I ran LDA calculations in GPAW for 12 crystals of space group P3m1. The table gives their minimum direct gap, density and lattice parameter a. The mean atomic mass column comes straight from the formula, not from any calculation.

```
crystal   mean atomic mass (u)  minimum direct gap (eV)  density (g/cm³)  a (Å)
Al5BN6                    19.1                      4.4            3.320  3.017
Si3GeC4                   25.6                      3.3            4.019  3.102
Al2BP3                    26.3                      1.3            2.549  3.614
MgGeN2                    31.2                      0.3            4.441  3.182
CaZn2O3                   36.5                      1.2            4.711  3.303
MgZn2S3                   41.9                      2.3            3.560  3.800
Y2AlInN4                  47.0                      1.3            5.229  3.565
LuScO3                    53.6                      3.9            7.859  3.431
ZnCd2S3                   64.4                      1.1            4.879  3.942
CuBiPCl                   84.7                      1.0            6.911  3.777
Mg5HgTe6                  90.6                      0.9            4.650  4.514
HfPI                     112.1                      1.9            7.384  3.759
```

Crystals with a higher density mostly have a higher mean atomic mass as well. It is a tendency, not a strict rule. Y2AlInN4 is one case that doesn't fit. Its density of 5.229 g/cm³ is higher than the 4.650 g/cm³ of Mg5HgTe6. Its mean atomic mass of 47.0 u is lower than the 90.6 u of Mg5HgTe6.

The lower density of Mg5HgTe6 comes from how much room its atoms take. Its volume per atom is 32.4 Å³, compared with 14.9 Å³ for Y2AlInN4. This holds even though its atoms are heavier. Density is mean atomic mass divided by volume per atom, and here the volume ratio is larger than the mass ratio. For density, LuScO3 is at the top with 7.859 g/cm³. Al2BP3 is at the bottom with 2.549 g/cm³.